**Table of minimum direct gaps: crystals that contain copper**

The table below lists the minimum direct gaps of 10 crystals that contain copper, which I calculated with PBEsol in FLEUR MaX-R8.1. The geometries come from an earlier relaxation with PBE. Mean atomic mass is taken from the formula and is not an output of the runs.

| crystal | structure | mean atomic mass (u) | minimum direct gap (eV) |
|---|---|---|---|
| CuAuCl2 | P3m1 | 82.85 | 0.2 |
| CuCl | wurtzite | 49.50 | 0.4 |
| InCu7O4 | C2/m | 51.97 | 0.6 |
| Cu2PbO2 | C2/c | 73.26 | 0.8 |
| K2CuAs | Cmcm | 54.17 | 1.1 |
| NaCuCl2 | P4/mmm | 39.36 | 1.2 |
| CuH | wurtzite | 32.28 | 1.4 |
| Cu2GeO2 | C2/c | 46.34 | 1.5 |
| NbCu3S4 | P-43m | 51.47 | 2.1 |
| CuScO2 | P6_3/mmc | 35.12 | 2.3 |

Of all entries, CuScO2 comes out with the largest minimum direct gap (2.3 eV). The smallest minimum direct gap is that of CuAuCl2, at 0.2 eV. Sorting by minimum direct gap roughly reverses the order by mean atomic mass, since larger minimum direct gaps tend to come with lower mean atomic masses.

An exception is K2CuAs: its minimum direct gap is larger than that of CuCl (1.1 eV against 0.4 eV), yet its mean atomic mass is higher (54.17 u against 49.50 u). The 3 crystals that contain chlorine have a mean minimum direct gap of 0.6 eV, the others one of 1.4 eV.